Table of formation energy, density and lattice parameter a for crystals with the half-Heusler structure

The table below lists the formation energy, density and lattice parameter a of 8 crystals with the half-Heusler structure, calculated with SevenNet-0 in SevenNet.

```
crystal	formation energy (eV/atom)	density (g/cm³)	a (Å)
HfPtSn	-0.2563	11.7	6.5400
LuAuSn	-0.8324	11.0	6.6585
HfPdSn	-0.1073	9.5	6.5645
AlInAu	-0.2871	8.6	6.3914
InAgO	-0.1258	8.1	5.8116
CuAgO	0.1645	7.6	5.4824
CeSeO	-1.9112	6.3	6.2760
NaInO	-0.6323	4.5	6.1172
```

The lattice parameter a and the density broadly follow each other in this table: where one is larger, the other is mostly higher. Against the tendency, the density of CeSeO is lower than that of InAgO (6.3 g/cm³ against 8.1 g/cm³), even though CeSeO has the larger lattice parameter a (6.2760 Å against 5.8116 Å). LuAuSn has the largest lattice parameter a in the table, 6.6585 Å, and CuAgO the smallest, 5.4824 Å.